GPAW calculations with PBE gave the formation energy and volume per atom of the 10 crystals of space group Pmmn in the table. Mean atomic masses come from the chemical formulas, not from the calculations.

| crystal | formation energy (eV/atom) | mean atomic mass (u) | volume per atom (Å³) |
|---|---|---|---|
| NaCoO2 | -1.150 | 28 | 10.683 |
| RuC2 | 0.465 | 42 | 9.797 |
| AlCu | -0.155 | 45 | 13.773 |
| Nb2SiC | -0.383 | 56 | 14.259 |
| TaNbN2 | -0.942 | 75 | 10.760 |
| Cu3Sn | -0.001 | 77 | 14.650 |
| GaSb | 0.022 | 96 | 24.073 |
| ZrHfSe4 | -1.056 | 98 | 24.069 |
| ZnPbTeS | -0.336 | 108 | 26.240 |
| InAu3 | -0.135 | 176 | 19.038 |

In this table, a higher mean atomic mass usually comes with a larger volume per atom. An exception: InAu3 has a higher mean atomic mass than GaSb (176 u against 96 u), yet its volume per atom is smaller (19.038 Å³ against 24.073 Å³).